Calculated density and mean nearest-neighbour distance of crystals with the antifluorite structure

Calculations with LAK in VASP were carried out for 9 crystals with the antifluorite structure. The table gives the resulting density and mean nearest-neighbour distance.

```
crystal  density (g/cm³)  mean nearest-neighbour distance (Å)
Mg2Si               2.02                                2.734
Li2O                2.12                                1.966
Rb2S                2.87                                3.364
Rb2Te               3.14                                3.715
Rb2Se               3.17                                3.491
Rb2O                3.96                                2.942
Mg2Pb               5.02                                3.017
V2Ni                5.99                                2.436
Al2Pt               7.96                                2.564
```

The mean nearest-neighbour distance ranges from 1.966 Å for Li2O to 3.715 Å for Rb2Te. In this table, the mean nearest-neighbour distance shows no clear dependence on the density. Descending one group of the periodic table gives the series Rb2O 2.942 Å, Rb2S 3.364 Å, Rb2Se 3.491 Å, Rb2Te 3.715 Å. The mean nearest-neighbour distance increases steadily along it.